Crystals of two elements: degree of spin polarisation near the Fermi level, maximum atomic spin moment and density of states near the Fermi level

This table contains calculated values of the degree of spin polarisation near the Fermi level, maximum atomic spin moment and density of states near the Fermi level for 15 crystals of two elements. The calculations were made with PW91 in FLEUR MaX-R8.1. Relaxation of the crystal structures had been carried out with PBEsol in advance. The mean atomic mass is not a calculated result but follows from the formula.

| crystal | degree of spin polarisation (%) | mean atomic mass (u) | max. spin moment of an atom (μB) | DOS within 0.2 eV of the Fermi level (states/eV per atom) |
|---|---|---|---|---|
| FePt (CsCl type) | 80.04 | 125.5 | 2.960 | 1.29 |
| Fe4N (Pm-3m) | 36.35 | 47.5 | 2.852 | 1.24 |
| Fe2Pd (P-6m2) | 71.87 | 72.7 | 2.833 | 1.08 |
| FeCu (R-3m) | 40.35 | 59.7 | 2.297 | 0.88 |
| FeCo2 (P-3m1) | 44.43 | 57.9 | 2.295 | 1.06 |
| YFe5 (P6/mmm) | 2.21 | 61.4 | 1.977 | 0.88 |
| Co2Pd (Immm) | 76.23 | 74.8 | 1.802 | 1.10 |
| V3Te4 (C2/m) | 15.59 | 94.7 | 1.633 | 0.72 |
| MnMo (Cmmm) | 38.20 | 75.4 | 1.541 | 0.99 |
| MoO2 (rutile) | 41.46 | 42.6 | 1.353 | 0.39 |
| MnSi (P2_13) | 41.52 | 41.5 | 0.933 | 0.65 |
| VO2 (P4_2/mnm) | 91.82 | 27.6 | 0.915 | 0.48 |
| Ni3Pt (Cu3Au type) | 60.66 | 92.8 | 0.660 | 1.61 |
| TiAu (CsCl type) | 25.56 | 122.4 | 0.646 | 1.28 |
| AgRu3 (Cu3Au type) | 17.64 | 102.8 | 0.453 | 1.44 |

Crystals with a higher mean atomic mass tend to have a higher density of states near the Fermi level as well. V3Te4 does not follow this tendency. Compared with Fe4N, it has the higher mean atomic mass (94.7 u against 47.5 u), but the lower density of states near the Fermi level (0.72 states/eV per atom against 1.24 states/eV per atom). The highest density of states near the Fermi level in the table is found for Ni3Pt (1.61 states/eV per atom), the lowest for MoO2 (0.39 states/eV per atom).